All values in the table are calculated results: the Fermi velocity and mean nearest-neighbour distance of 12 crystals of space group P6/mmm, obtained with PBEsol in VASP.

<table>
<tr><th>crystal</th><th>mean Fermi velocity (×10⁵ m/s)</th><th>mean nearest-neighbour distance (Å)</th></tr>
<tr><td>ErP2</td><td>1.5</td><td>2.5712</td></tr>
<tr><td>LaNi2</td><td>2.2</td><td>2.5624</td></tr>
<tr><td>SrIn2</td><td>7.9</td><td>3.1053</td></tr>
<tr><td>LaZn2</td><td>4.1</td><td>2.8351</td></tr>
<tr><td>CaZn2</td><td>6.2</td><td>2.7523</td></tr>
<tr><td>VP2</td><td>5.0</td><td>2.4409</td></tr>
<tr><td>CaGe2</td><td>8.0</td><td>2.7642</td></tr>
<tr><td>Hg</td><td>11.3</td><td>3.0423</td></tr>
<tr><td>HfSi2</td><td>7.5</td><td>2.5135</td></tr>
<tr><td>BaAs2</td><td>4.5</td><td>2.9281</td></tr>
<tr><td>ZrP2</td><td>6.9</td><td>2.5226</td></tr>
<tr><td>TaC2</td><td>7.8</td><td>2.0238</td></tr>
</table>

Of all the crystals in the table, SrIn2 has the largest mean nearest-neighbour distance (3.1053 Å) and TaC2 the smallest (2.0238 Å). We looked for a link between the Fermi velocity and the mean nearest-neighbour distance, but in this table there is no clear one.